Outward shift of the neighbours and maximum shift of a host atom of antimony vacancies

The outward shift of the neighbours and maximum shift of a host atom of 9 antimony vacancies were calculated with r2SCAN in the unnamed code and are tabulated below.

| crystal | crystal structure | defect | mean outward shift of neighbours (Å) | max. shift of a host atom (Å) |
|---|---|---|---|---|
| Al3In4Sb7 | Cm | Sb vacancy (site 3 of 7), cell of 41 atoms | -0.66 | 3.0 |
| AlGaIn2Sb4 | Cm | Sb vacancy (next to 1 Al, 2 Ga and 1 In), cell of 31 atoms | -0.27 | 1.2 |
| Al6InSb7 | R3m | Sb vacancy (site 6 of 7), cell of 41 atoms | -0.28 | 0.8 |
| Ga3In2Sb5 | R3m | Sb vacancy (site 2 of 5), cell of 29 atoms | -0.34 | 0.6 |
| GaInSbP | R3m | Sb vacancy (next to 1 Ga and 3 In), cell of 31 atoms | -0.24 | 0.5 |
| SrZnSbF | P4/nmm | Sb vacancy, cell of 31 atoms | -0.32 | 0.3 |
| BSb | zinc blende | Sb vacancy, cell of 31 atoms | 0.16 | 0.2 |
| Y4Bi3Sb | Pm-3m | Sb vacancy, cell of 31 atoms | 0.07 | 0.1 |
| LaSbTe | P4/nmm | Sb vacancy, cell of 23 atoms | 0.00 | 0.1 |

In most cases the maximum shift of a host atom is smaller where the outward shift of the neighbours is larger. The Sb vacancy in AlGaIn2Sb4 departs from this: its outward shift of the neighbours is larger than that of the Sb vacancy in Ga3In2Sb5 (-0.27 Å against -0.34 Å), yet its maximum shift of a host atom is larger (1.2 Å against 0.6 Å).